## Worked example: band gap, ionisation energy and electron affinity of films with (11-20) faces

For this exercise we take 8 films with (11-20) faces and tabulate their band gap, ionisation energy and electron affinity. Every value was calculated with optB88-vdW, using CP2K. The crystal structures had been relaxed beforehand with PBE.

```
crystal,crystal structure,film,band gap (eV),ionisation energy (eV),electron affinity (eV)
NaYS2(11-20),R-3m,6.0 Å,1.65,4.75,3.101
Sc3InN4(11-20),R-3m,6.5 Å,1.01,4.36,3.358
AlGa4As5(11-20),R3m,4.1 Å,1.64,5.29,3.651
Ga2PN(11-20),R3m,3.6 Å,2.17,5.88,3.708
Cd2TeSe(11-20),P3m1,9.1 Å,1.44,5.73,4.286
Ge2SnTeSe2(11-20),P3m1,6.2 Å,0.69,5.10,4.412
B2PN(11-20),P3m1,5.8 Å,0.97,5.49,4.519
Al3Ga2SbAs4(11-20),R3m,6.2 Å,0.31,5.24,4.932
```

At one end of the range of band gaps stands Ga2PN(11-20), with 2.17 eV. At the other end is Al3Ga2SbAs4(11-20), with 0.31 eV. The electron affinity and the band gap broadly move in opposite directions: the crystals with a larger electron affinity are, for the most part, those with a smaller band gap. Compare Ga2PN(11-20) with Sc3InN4(11-20): Ga2PN(11-20) has the larger electron affinity, 3.708 eV as against 3.358 eV, and yet its band gap (2.17 eV) is larger than that of Sc3InN4(11-20) (1.01 eV).